### The elastic constant C12 and mean nearest-neighbour distance of crystals of two elements

The following table contains the elastic constant C12 and mean nearest-neighbour distance of 13 crystals of two elements. These values were obtained by calculation with PET-MAD-S 1.6, run in UPET.

| crystal | structure | C12 (GPa) | mean nearest-neighbour distance (Å) |
|---|---|---|---|
| NaBr | CsCl type | −0.8 | 3.1922 |
| LiBi | P4/mmm | 19.3 | 3.1878 |
| LiI | rock salt | 12.5 | 2.9942 |
| Al7Tl | R-3m | 59.2 | 2.8208 |
| SnP | rock salt | 33.1 | 2.7750 |
| BaSi2 | P4_332 | 36.0 | 2.7578 |
| LaN | rock salt | 77.7 | 2.6170 |
| Al5Cu | I4/mcm | 51.6 | 2.5628 |
| MoP | WC type | 83.0 | 2.4551 |
| NiP2 | Pa-3 | 72.0 | 2.2128 |
| WN | WC type | 207.9 | 2.1872 |
| RuO2 | rutile | 221.8 | 1.9427 |
| PbC5 | P3m1 | 146.4 | 1.6811 |

The table showed a tendency for the mean nearest-neighbour distance to be smaller in crystals where the elastic constant C12 was higher. Compared with BaSi2, Al7Tl had a higher elastic constant C12, 59.2 GPa against 36.0 GPa, and yet a larger mean nearest-neighbour distance, 2.8208 Å against 2.7578 Å, contrary to the tendency. No crystal in the table exceeded RuO2 in elastic constant C12 (221.8 GPa), and none fell below NaBr (−0.8 GPa).